# Calculated outward shift of the neighbours, density of states near the Fermi level and maximum shift of a host atom for a set of point defects in crystals that contain molybdenum

The outward shift of the neighbours, density of states near the Fermi level and maximum shift of a host atom shown below for 12 point defects in crystals that contain molybdenum were calculated with r2SCAN, with every run done in the unnamed code.

```json
[
  {"crystal": "HfMoN2", "crystal structure": "P-6m2", "defect": "Mo vacancy, cell of 31 atoms", "mean outward shift of neighbours (Å)": 0.184, "DOS within 0.4 eV of the Fermi level (states/eV per atom)": 0.449, "max. shift of a host atom (Å)": 0.33},
  {"crystal": "Re3MoO12", "crystal structure": "P4/mmm", "defect": "O vacancy (site 4 of 4), cell of 31 atoms", "mean outward shift of neighbours (Å)": 0.095, "DOS within 0.4 eV of the Fermi level (states/eV per atom)": 0.253, "max. shift of a host atom (Å)": 0.16},
  {"crystal": "WMoN2", "crystal structure": "P3m1", "defect": "Mo vacancy, cell of 35 atoms", "mean outward shift of neighbours (Å)": 0.062, "DOS within 0.4 eV of the Fermi level (states/eV per atom)": 0.491, "max. shift of a host atom (Å)": 0.30},
  {"crystal": "MoC", "crystal structure": "WC type", "defect": "C vacancy, cell of 35 atoms", "mean outward shift of neighbours (Å)": 0.020, "DOS within 0.4 eV of the Fermi level (states/eV per atom)": 0.241, "max. shift of a host atom (Å)": 0.03},
  {"crystal": "WMo2C3", "crystal structure": "P-6m2", "defect": "C vacancy (next to 6 Mo), cell of 23 atoms", "mean outward shift of neighbours (Å)": 0.016, "DOS within 0.4 eV of the Fermi level (states/eV per atom)": 0.316, "max. shift of a host atom (Å)": 0.03},
  {"crystal": "Al2WMo5", "crystal structure": "P-4m2", "defect": "Mo-on-Al antisite, cell of 32 atoms", "mean outward shift of neighbours (Å)": 0.014, "DOS within 0.4 eV of the Fermi level (states/eV per atom)": 0.498, "max. shift of a host atom (Å)": 0.02},
  {"crystal": "TaMoN2", "crystal structure": "P-3m1", "defect": "Mo-on-Ta antisite (site 1 of 2), cell of 32 atoms", "mean outward shift of neighbours (Å)": 0.009, "DOS within 0.4 eV of the Fermi level (states/eV per atom)": 0.350, "max. shift of a host atom (Å)": 0.11},
  {"crystal": "TiMo", "crystal structure": "Cmmm", "defect": "Ti-on-Mo antisite, cell of 32 atoms", "mean outward shift of neighbours (Å)": 0.009, "DOS within 0.4 eV of the Fermi level (states/eV per atom)": 1.103, "max. shift of a host atom (Å)": 0.11},
  {"crystal": "TaCo6Mo", "crystal structure": "P-6m2", "defect": "Co vacancy (site 2 of 2), cell of 23 atoms", "mean outward shift of neighbours (Å)": -0.015, "DOS within 0.4 eV of the Fermi level (states/eV per atom)": 0.892, "max. shift of a host atom (Å)": 0.11},
  {"crystal": "TiMo7N8", "crystal structure": "P3m1", "defect": "Ti-on-Mo antisite (site 1 of 3), cell of 32 atoms", "mean outward shift of neighbours (Å)": -0.016, "DOS within 0.4 eV of the Fermi level (states/eV per atom)": 0.431, "max. shift of a host atom (Å)": 0.13},
  {"crystal": "Zr3WMo2N6", "crystal structure": "R3", "defect": "Mo-on-Zr antisite (site 2 of 3), cell of 36 atoms", "mean outward shift of neighbours (Å)": -0.026, "DOS within 0.4 eV of the Fermi level (states/eV per atom)": 0.295, "max. shift of a host atom (Å)": 0.08},
  {"crystal": "TiMoSi2C4", "crystal structure": "P3m1", "defect": "C-on-Si antisite (site 2 of 2), cell of 32 atoms", "mean outward shift of neighbours (Å)": -0.200, "DOS within 0.4 eV of the Fermi level (states/eV per atom)": 0.337, "max. shift of a host atom (Å)": 0.28}
]
```

The Mo-on-Al antisite in Al2WMo5 and the Mo vacancy in HfMoN2 mark the lower and upper limits of the maximum shift of a host atom, with 0.02 Å and 0.33 Å respectively. We see no consistent pattern linking maximum shift of a host atom to outward shift of the neighbours among these crystals.